# Maximum atomic spin moment and gap between filled and empty levels of point defects in crystals that contain magnesium

The table covers 15 point defects in crystals that contain magnesium. Each row gives the maximum atomic spin moment and gap between filled and empty levels as calculated with WC in SIESTA. All geometries come from an earlier relaxation with r2SCAN.

| crystal | crystal structure | defect | max. spin moment of an atom (μB) | gap between filled and empty levels (eV) |
|---|---|---|---|---|
| Mg2ZnSe2S | I-4m2 | 20% As | 0.5 | 0.278 |
| Mg7ZnO8 | Cmmm | Mg vacancy (site 3 of 4), cell of 63 atoms | 0.2 | 0.000 |
| MgZn4S5 | R3m | 6.67% P | 0.6 | 0.000 |
| MgInBr3 | Pnma | 4.17% Te | 0.4 | 0.156 |
| MgSe | wurtzite | Sb-doped, cell of 48 atoms | 0.6 | 0.250 |
| MgZnSn4O10 | Amm2 | 5% N | 0.7 | 0.829 |
| MgZn2CdO4 | Pm | 12.5% N | 0.6 | 0.000 |
| Mg2SiO4 | P-3m1 | Ga-doped, cell of 42 atoms | 0.2 | 0.021 |
| Mg2Si | antifluorite | Mg-on-Si antisite, cell of 48 atoms | 0.0 | 0.000 |
| Mg4ZnO5 | C2/m | Ag-doped, cell of 30 atoms | 0.4 | 0.222 |
| MgO2 | Pa-3 | Na-doped, cell of 48 atoms | 0.1 | 0.000 |
| MgCdSiSnO6 | R3 | Cd-on-Sn antisite, cell of 70 atoms | 0.2 | 0.292 |
| Mg2Zn3O5 | Imm2 | 20% N | 0.8 | 0.000 |
| Mg2CdSe3 | Cc | As-doped, cell of 36 atoms | 0.5 | 0.131 |
| MgTe | wurtzite | Mo-doped, cell of 48 atoms | 3.2 | 0.136 |

Sorting by maximum atomic spin moment does not put the gap between filled and empty levels in any recognizable order.